The table below lists the effective electron mass, lattice parameter c, mean nearest-neighbour distance and band gap of 10 crystals of space group R3 that contain oxygen. I calculate all values with AM05 in SIESTA.

```json
[
  {"crystal": "La3ScO6", "electron mass (mₑ)": 0.8, "c (Å)": 14.9489, "mean nearest-neighbour distance (Å)": 2.2118, "band gap (eV)": 4.028},
  {"crystal": "LaY2ScO6", "electron mass (mₑ)": 0.9, "c (Å)": 14.5303, "mean nearest-neighbour distance (Å)": 2.1688, "band gap (eV)": 4.304},
  {"crystal": "La2YScO6", "electron mass (mₑ)": 1.4, "c (Å)": 14.4822, "mean nearest-neighbour distance (Å)": 2.1767, "band gap (eV)": 4.404},
  {"crystal": "Li2NbBiO6", "electron mass (mₑ)": 0.6, "c (Å)": 14.4389, "mean nearest-neighbour distance (Å)": 2.0381, "band gap (eV)": 1.209},
  {"crystal": "Li2ZrMoO6", "electron mass (mₑ)": 2.7, "c (Å)": 14.2066, "mean nearest-neighbour distance (Å)": 1.9497, "band gap (eV)": 3.081},
  {"crystal": "MgTiBi2O6", "electron mass (mₑ)": 0.8, "c (Å)": 13.8987, "mean nearest-neighbour distance (Å)": 2.0490, "band gap (eV)": 2.557},
  {"crystal": "NaLiTaNbO6", "electron mass (mₑ)": 1.1, "c (Å)": 13.7766, "mean nearest-neighbour distance (Å)": 1.9769, "band gap (eV)": 3.075},
  {"crystal": "ScGa3O6", "electron mass (mₑ)": 0.3, "c (Å)": 13.6908, "mean nearest-neighbour distance (Å)": 1.9574, "band gap (eV)": 3.138},
  {"crystal": "YScAl2O6", "electron mass (mₑ)": 0.7, "c (Å)": 13.5377, "mean nearest-neighbour distance (Å)": 1.9738, "band gap (eV)": 4.375},
  {"crystal": "LuAl2InO6", "electron mass (mₑ)": 0.4, "c (Å)": 13.0087, "mean nearest-neighbour distance (Å)": 1.9431, "band gap (eV)": 2.680}
]
```

Crystals with a larger mean nearest-neighbour distance mostly have a larger lattice parameter c as well, though not without exception. NaLiTaNbO6 and Li2ZrMoO6 go against this: NaLiTaNbO6 has the larger mean nearest-neighbour distance (1.9769 Å against 1.9497 Å), yet its lattice parameter c is smaller, 13.7766 Å against 14.2066 Å. Of all the crystals here, La3ScO6 comes out with the largest mean nearest-neighbour distance (2.2118 Å), while LuAl2InO6 has the smallest (1.9431 Å).

The band gaps here come from AM05, which usually underestimates them compared with measurement.